## Computed mean nearest-neighbour distance and density of crystals that contain manganese

For 18 crystals that contain manganese, we calculated mean nearest-neighbour distance and density with PET-OMat-S as implemented in UPET 0.3.1, and the results are collected below. The mean atomic mass in the table is not a calculated result: it follows directly from the chemical formula.

| crystal | mean atomic mass (u) | mean nearest-neighbour distance (Å) | density (g/cm³) |
|---|---|---|---|
| MgMnO3 (I4/mcm) | 25 | 1.9568 | 4.265 |
| MnNiSi (P6_3/mmc) | 47 | 2.3707 | 6.826 |
| Ca3MnReSe7 (I4mm) | 76 | 2.6151 | 4.931 |
| MnCoN (Pnma) | 43 | 2.0071 | 7.791 |
| MnFe3Pd4 (I4/mmm) | 81 | 2.6936 | 9.545 |
| MnFe2Ni6Pt3 (Pmm2) | 92 | 2.5841 | 12.246 |
| LaMnFeIr2As12 (P-1) | 90 | 2.4315 | 8.254 |
| MnRu2Ge (Heusler) | 82 | 2.5986 | 10.133 |
| MnSnSbAsO8 (Cm) | 42 | 1.8472 | 4.851 |
| Mn2Ni5Pt (Pmmm) | 75 | 2.5273 | 10.411 |
| MnFePb4Te2Se4 (P3m1) | 126 | 2.9290 | 7.592 |
| Mn3Fe7Co4 (P4/mmm) | 57 | 2.4466 | 8.284 |
| Zr12MnNiTe4 (P-62m) | 95 | 2.8173 | 7.412 |
| MgMn6Ga3As3 (P-6m2) | 61 | 2.5541 | 7.016 |
| Mn3CuN (Pm-3m) | 48 | 2.0522 | 7.390 |
| Mn2Ga5 (P4/mbm) | 65 | 2.6264 | 7.301 |
| V3MnFe4Co4Si4 (P-43m) | 49 | 2.4294 | 7.232 |
| MnAlCdAgO4 (I-4) | 46 | 1.9553 | 5.356 |

On the whole, the mean atomic mass follows the mean nearest-neighbour distance: a crystal with a larger mean nearest-neighbour distance usually has a higher mean atomic mass. Look at Mn2Ga5 and LaMnFeIr2As12 to see that the rule is not strict: Mn2Ga5 has a larger mean nearest-neighbour distance (2.6264 Å against 2.4315 Å), but a lower mean atomic mass (65 u against 90 u). The mean nearest-neighbour distance hardly separates LaMnFeIr2As12 (2.4315 Å) from V3MnFe4Co4Si4 (2.4294 Å), while the mean atomic mass does: 90 u for LaMnFeIr2As12, 49 u for V3MnFe4Co4Si4.